Results for crystals that contain oxygen: volume per atom and band gap

Below are volume per atom and band gap of 19 crystals that contain oxygen. All values come from PBEsol calculations run in VASP.

```
crystal       structure  volume per atom (Å³)  band gap (eV)
CaMgW2O8            I-4                 11.83          3.451
LiMgAgC2O6           R3                 10.26          2.358
Zn2AlGa2InO8       C2/m                 10.75          2.184
Nb2SnO6              R3                 13.55          2.149
Ba3In2O5F2       I4/mmm                 16.47          1.798
SrTiO3         P6_3/mmc                 12.22          1.793
Mg2GeSn2O8         C2/m                 12.51          1.705
MgAl2SnO6           R32                  9.57          1.567
CsLaSi2O6        P4/mmm                 10.73          1.496
AgAu3Bi4O8         Imm2                 17.61          0.973
La2NiHgO6           R-3                 12.87          0.971
LaMg2NbO6         Fm-3m                 15.19          0.236
La2TiCoO6        P4/mmm                 11.37          0.000
Ta2PdO6        P4_2/mnm                 11.86          0.000
LaEuVPO8          I-4m2                 13.85          0.000
TiVO4              R-3m                  8.88          0.000
YTeO               Cmce                 20.16          0.000
TiGaO3              R-3                 10.12          0.000
SrCaRu2O6          Amm2                 11.41          0.000
```

No clear link between the band gap and the volume per atom is visible here.